Density, shear modulus, Poisson's ratio and transverse speed of sound of crystals of space group P-43m

Table of density, shear modulus, Poisson's ratio and transverse speed of sound, calculated with MACE-MPA-0 in MACE 0.3.16, covering 9 crystals of space group P-43m.

```
crystal,density (g/cm³),shear modulus (GPa),Poisson's ratio,transverse speed of sound (km/s)
KSrIn3P4,3.518,8,0.4072,1.472
Ta3SiC4,9.968,49,0.3724,2.228
Mg3Ni3P4,3.734,26,0.3713,2.648
Mg3Sb2P4,3.182,14,0.3710,2.073
Ga3InSb4,5.367,23,0.2900,2.072
Na3Li5Se4,2.670,14,0.2840,2.330
Ga4As3P,4.848,38,0.2710,2.816
Y3ScNi4Sb4,6.816,57,0.2569,2.896
Li4Mg4As3P,2.698,35,0.2443,3.592
```

- Ta3SiC4 has the highest density, at 9.968 g/cm³. Na3Li5Se4 has the lowest, at 2.670 g/cm³.
- There is a general tendency here for a higher density to go with a higher shear modulus.
- The trend fails for KSrIn3P4 and Li4Mg4As3P. Although the density of KSrIn3P4 is higher (3.518 g/cm³, against 2.698 g/cm³), its shear modulus is lower, at 8 GPa against 35 GPa.
- Averaged over the 5 crystals that contain phosphorus, the density is 3.596 g/cm³. The remaining crystals average 6.205 g/cm³.